## The bulk modulus and lattice parameter a of crystals of the CsCl type

The table lists the bulk modulus and lattice parameter a of 9 crystals of the CsCl type, calculated with PET-MAD-S 1.6 in UPET.

```
crystal  bulk modulus (GPa)  a (Å)
YHg                    59.5   3.72
SiSn                   60.5   3.47
HfOs                  201.1   3.25
RuSi                  228.3   2.91
TiOs                  211.3   3.09
ZnCu                  116.7   2.92
ZrOs                  173.6   3.27
CdAu                  100.3   3.35
LaTe                   52.6   3.95
```

On the whole, the bulk modulus and the lattice parameter a move in opposite directions: where the bulk modulus is higher, the lattice parameter a is mostly smaller. Not every pair follows the tendency. HfOs has the higher bulk modulus (201.1 GPa, compared with 116.7 GPa for ZnCu), yet its lattice parameter a is larger (3.25 Å, compared with 2.92 Å).